Crystals of space group F-43m: shear modulus and maximum zone-centre phonon frequency without LO shift

The table below contains 11 crystals of space group F-43m. For each of them it gives the shear modulus and maximum zone-centre phonon frequency without LO shift, which were calculated with PBEsol using VASP 6.6.1.

| crystal | shear modulus (GPa) | max. phonon at Γ, no LO shift (cm⁻¹) |
|---|---|---|
| Li2CdAg | 13 | 351 |
| Na2CdPb | 14 | 171 |
| HfTeS | 19 | 312 |
| LiMgAuSn | 20 | 303 |
| HfAl2Ru | 36 | 339 |
| Li2CuSb | 39 | 367 |
| ZrAl2Ru | 42 | 342 |
| ZnIn4CdO8 | 51 | 615 |
| TiAl2Ru | 57 | 381 |
| TiCu4Pt | 77 | 393 |
| HfSi4GeN8 | 143 | 1031 |

There is a tendency, with some exceptions, for the shear modulus to be higher in crystals where the maximum zone-centre phonon frequency without LO shift is higher. Not every pair follows the trend. Li2CdAg, whose maximum zone-centre phonon frequency without LO shift is higher than that of LiMgAuSn (351 cm⁻¹ versus 303 cm⁻¹), has a shear modulus of 13 GPa, which is lower than the 20 GPa found for LiMgAuSn.

Consider TiAl2Ru 57 GPa, ZrAl2Ru 42 GPa, HfAl2Ru 36 GPa. Here a single element moves down its group, and the shear modulus goes down with every step. HfSi4GeN8 has the highest shear modulus in this set, 143 GPa, while Li2CdAg has the lowest, 13 GPa.